In this round I calculated Fermi velocity and density of states near the Fermi level for 6 crystals that contain oxygen using SIESTA with LDA, and I list the values here. For the structures I used geometries previously relaxed with PBE+D3(BJ). Unlike the other columns, the mean atomic mass needs no calculation beyond the formula.

```
crystal          mean Fermi velocity (×10⁵ m/s)  mean atomic mass (u)  DOS within 0.2 eV of the Fermi level (states/eV per atom)
InCuO2 (P4mm)                               5.8                    53                                                       0.29
GaCuO2 (P4mm)                               5.4                    41                                                       0.33
CuScO2 (P4/mmm)                             5.3                    35                                                       0.28
MgCuO2 (Amm2)                               3.4                    30                                                       0.41
VAuO2 (R-3m)                                2.9                    70                                                       0.48
Ca2O (R-3m)                                 2.5                    32                                                       0.51
```

- Of the crystals in the table, InCuO2 has the highest Fermi velocity (5.8 ×10⁵ m/s) and Ca2O the lowest Fermi velocity (2.5 ×10⁵ m/s).
- As far as I can see, the density of states near the Fermi level tends to run against the Fermi velocity: where the Fermi velocity is higher, the density of states near the Fermi level is usually lower.
- I note an exception in InCuO2 compared with CuScO2: its Fermi velocity is higher (5.8 ×10⁵ m/s versus 5.3 ×10⁵ m/s), while its density of states near the Fermi level is higher (0.29 states/eV per atom versus 0.28 states/eV per atom).